## Single layers that contain sulfur and their computed work function and mean nearest-neighbour distance

The table below lists 11 single layers that contain sulfur together with their work function and mean nearest-neighbour distance, all of which were calculated with optB88-vdW in CP2K 2026.2.

| crystal | work function (eV) | mean nearest-neighbour distance (Å) |
|---|---|---|
| NbS2 | 6.365 | 2.500 |
| TaNbS4 | 6.282 | 2.480 |
| NbMoS4 | 6.228 | 2.441 |
| NbWS4 | 6.056 | 2.435 |
| VWS4 | 5.941 | 2.379 |
| Nb2PdS6 | 5.898 | 2.431 |
| TaSnS4 | 5.879 | 2.499 |
| NbPtSnSe5S | 5.485 | 2.563 |
| ZrNbTe2S2 | 4.923 | 2.633 |
| ReMoS4 | 4.668 | 2.407 |
| ReWS4 | 4.559 | 2.404 |

The mean nearest-neighbour distance does not appear to follow the work function in any clear way for these crystals.